This table holds calculated minimum direct gaps for 17 crystals that contain carbon, obtained with DD-r2SCANH in the unnamed code. Structural relaxation had been done separately, with HSE06+D3. The mean atomic mass followed directly from the chemical formula.

```
crystal   structure  mean atomic mass (u)  minimum direct gap (eV)
Te2C       P4_2/mnm                    89                     2.98
Se2C       P4_2/mnm                    57                     4.49
SeCO            R3m                    36                     7.56
CS2        P4_2/mnm                    25                     5.70
TeH3C4       P2_1/c                    22                     3.78
CSO             R3m                    20                     8.79
H2SeC4N      P2_1/c                    18                     4.84
CF4            C2/c                    18                    17.32
H4SeCN2     P-42_1m                    15                     6.49
C11F7          C2/m                    15                     4.27
CO2        P4_2/mnm                    15                    12.40
CO2          rutile                    15                    12.39
H2C4SN       P2_1/c                    12                     5.09
H3C4S        P2_1/c                    10                     4.85
H2C4NO       P2_1/c                    10                     5.75
H4CSN2         Pnma                    10                     6.30
H15C14SO        P-1                     7                     2.85
```

The minimum direct gap ranged from 2.85 eV for H15C14SO to 17.32 eV for CF4. The values showed no evident connection between minimum direct gap and mean atomic mass. For the crystals that contain hydrogen, 8 in all, the mean minimum direct gap came to 4.99 eV. The others averaged 8.43 eV.